## Lattice parameter a and transverse speed of sound of crystals of space group F-43m that contain nitrogen: calculated values

Calculations with PBEsol in VASP provided the lattice parameter a and transverse speed of sound of the 10 crystals of space group F-43m that contain nitrogen collected in the following table.

```
crystal,a (Å),transverse speed of sound (km/s)
TiSi5N8,7.8827,6.629
TiSi4GeN8,7.9544,6.124
ZrSi4GeN8,8.0847,5.269
HfSi5N8,8.0008,5.083
Si4GePbN8,8.1259,5.052
HfSi4GeN8,8.0685,4.873
Zr5SiN8,8.8867,3.954
GeSn5N8,8.9166,3.838
Hf5SiN8,8.7997,3.286
Hf5GeN8,8.8715,3.254
```

- As a rule, though with some deviations, the crystals whose lattice parameter a is larger are those whose transverse speed of sound is lower.
- A counterexample is provided by Zr5SiN8 and Hf5SiN8. With a lattice parameter a of 8.8867 Å, Zr5SiN8 exceeds the 8.7997 Å of Hf5SiN8 in this respect, yet its transverse speed of sound is higher: 3.954 km/s, as opposed to 3.286 km/s for Hf5SiN8.
- The highest transverse speed of sound in the table belongs to TiSi5N8, with 6.629 km/s. The lowest transverse speed of sound is that of Hf5GeN8, with 3.254 km/s.
- On average, the transverse speed of sound is 4.124 km/s for the 4 crystals that contain hafnium and 5.144 km/s for the others.
- For the crystals TiSi4GeN8 6.124 km/s, ZrSi4GeN8 5.269 km/s, HfSi4GeN8 4.873 km/s, related by substitution of one element down a group of the periodic table, each step brings a decrease in the transverse speed of sound.